Density of states near the Fermi level and change in volume per atom of point defects in crystals that contain niobium

For 11 point defects in crystals that contain niobium, the table gives the density of states near the Fermi level and change in volume per atom as obtained from PBE calculations carried out with SIESTA 5.4.2.

| crystal | crystal structure | defect | DOS within 0.4 eV of the Fermi level (states/eV per atom) | change in volume (%) |
|---|---|---|---|---|
| TaNb | P4/nmm | 25% Hf | 1.43 | 2.68 |
| Nb3Al | Pm-3n | 25% Zn | 1.31 | -0.34 |
| Nb3RuN4 | P3m1 | 8.33% Sn, −0.75% biaxial strain in the (0001) plane | 0.43 | 4.53 |
| NbMoCN | P3m1 | 11.1% Sb | 0.41 | 2.66 |
| Nb2N | P-31m | 11.1% B | 0.40 | 1.24 |
| Ti2NbCN2 | Immm | 10% P | 0.39 | 3.71 |
| TiNb2C3 | P-3m1 | 16.7% N | 0.38 | -0.66 |
| Ba2NbFeO6 | P4/mmm | 16.7% N | 0.32 | -2.38 |
| TaNb4N5 | Amm2 | 25% Zr | 0.30 | 2.44 |
| Ba2ZrNbO6 | P4/mmm | 8.33% Cl | 0.27 | 5.39 |
| TiNbPb2O6 | P4/mmm | 8.33% N | 0.16 | 0.32 |

The change in volume per atom ranges from -2.38 % for Ba2NbFeO6 with 16.7% N to 5.39 % for Ba2ZrNbO6 with 8.33% Cl. No clear trend links the change in volume per atom to the density of states near the Fermi level among the entries listed.